The table below lists the work function and maximum atomic spin moment of 13 films with (110) faces, all of which I calculated with PBE in GPAW.

```
crystal,crystal structure,film,work function (eV),max. spin moment of an atom (μB)
Sc2Mn3Pt5Sb5(110),–,"11 Å, Sc at the surface",3.990,3.8
Mn2ZnAl(110),P4/mmm,7.7 Å,4.371,3.1
CoRu2Sn(110),Heusler,8.8 Å,4.536,2.0
MnFeNi2(110),Pmmm,6.3 Å,4.623,3.6
NbMn2Al(110),Heusler,6.4 Å,4.626,2.5
Fe2NiRu(110),P4/mmm,4.2 Å,4.711,2.9
Fe2CoNi(110),P4/mmm,4.1 Å,4.755,2.9
AlFeCo2(110),P4/mmm,8.1 Å,4.764,2.8
Al2CoPtRu2(110),P4mm,6.2 Å,4.839,1.5
CoNiSi2(110),Pmm2,8.7 Å,4.893,0.0
NiCu(110),CsCl type,4.0 Å,4.918,0.5
Co2PdPt(110),Pmmm,4.4 Å,5.105,2.0
Co2NiIr(110),Pmmm,6.3 Å,5.145,1.8
```

I see a general tendency for the maximum atomic spin moment to be smaller in crystals whose work function is larger. Compare Fe2CoNi(110) and CoRu2Sn(110). Although the work function of Fe2CoNi(110) (4.755 eV) is larger than that of CoRu2Sn(110) (4.536 eV), the maximum atomic spin moment of Fe2CoNi(110) (2.9 μB) is larger than that of CoRu2Sn(110) (2.0 μB). Averaged over the 4 crystals that contain manganese, the work function comes to 4.402 eV, against 4.852 eV for the rest.